Here we give calculated maximum atomic spin moment, work function and mean nearest-neighbour distance for 8 films with (11-20) faces that contain nickel. All values come from PBE runs in VASP.

```
crystal         crystal structure                    film  max. spin moment of an atom (μB)  work function (eV)  mean nearest-neighbour distance (Å)
MgNiO2(11-20)                R-3m                   9.0 Å                             1.548               4.103                                 2.04
Ni(11-20)                     hcp                   3.7 Å                             0.804               4.444                                 2.34
CoNiCu(11-20)                P3m1                   5.0 Å                             1.880               4.408                                 2.40
FeNi2(11-20)                    –  8 Å, Fe at the surface                             2.947               3.833                                 2.40
MnNiAs2(11-20)                  –  7 Å, Mn at the surface                             2.585               4.743                                 2.42
FeNi(11-20)                  R-3m                   7.6 Å                             2.937               4.211                                 2.42
FeNiPt(11-20)                P3m1                   6.7 Å                             3.060               4.633                                 2.46
NiAg(11-20)               WC type                   5.5 Å                             0.531               4.301                                 2.49
```

The largest maximum atomic spin moment in the table belongs to FeNiPt(11-20) (3.060 μB), the smallest to NiAg(11-20) (0.531 μB). No clear link between mean nearest-neighbour distance and maximum atomic spin moment appears in these data. Taken as a group, the 3 crystals that contain iron have a mean maximum atomic spin moment of 2.981 μB, while the others have one of 1.470 μB.